Results for crystals that contain gallium: density and volume per atom

For 10 crystals that contain gallium I computed the density and volume per atom with PET-OMat-S+D3(BJ) in UPET. The table gives the results. Unlike the other columns, the mean atomic mass follows directly from the formula.

<table>
<tr><th>crystal</th><th>structure</th><th>mean atomic mass (u)</th><th>density (g/cm³)</th><th>volume per atom (Å³)</th></tr>
<tr><td>Ga5BiSb4</td><td>R3m</td><td>104.46</td><td>5.884</td><td>29.479</td></tr>
<tr><td>AlGa2Sb3</td><td>P3m1</td><td>88.62</td><td>5.090</td><td>28.912</td></tr>
<tr><td>GaInSe2</td><td>P3m1</td><td>85.62</td><td>5.291</td><td>26.871</td></tr>
<tr><td>GaIn5Se4S2</td><td>Cm</td><td>85.32</td><td>5.148</td><td>27.520</td></tr>
<tr><td>Ga4TeSe2S</td><td>P3m1</td><td>74.56</td><td>4.958</td><td>24.972</td></tr>
<tr><td>Ga3As2P</td><td>Cc</td><td>65.00</td><td>4.915</td><td>21.961</td></tr>
<tr><td>GaInS3</td><td>Cmc2_1</td><td>56.14</td><td>4.203</td><td>22.184</td></tr>
<tr><td>AlGaIn2S6</td><td>P-6m2</td><td>51.87</td><td>4.152</td><td>20.747</td></tr>
<tr><td>AlGa2In3N6</td><td>P31m</td><td>49.58</td><td>6.149</td><td>13.388</td></tr>
<tr><td>AlGaCu2S4</td><td>I-4</td><td>44.00</td><td>4.010</td><td>18.221</td></tr>
</table>

The volume per atom ranges from 13.388 Å³ for AlGa2In3N6 to 29.479 Å³ for Ga5BiSb4. Most crystals with a higher mean atomic mass also have a larger volume per atom. One exception is GaInSe2: its mean atomic mass is higher than that of GaIn5Se4S2 (85.62 u against 85.32 u), yet its volume per atom is smaller (26.871 Å³ against 27.520 Å³).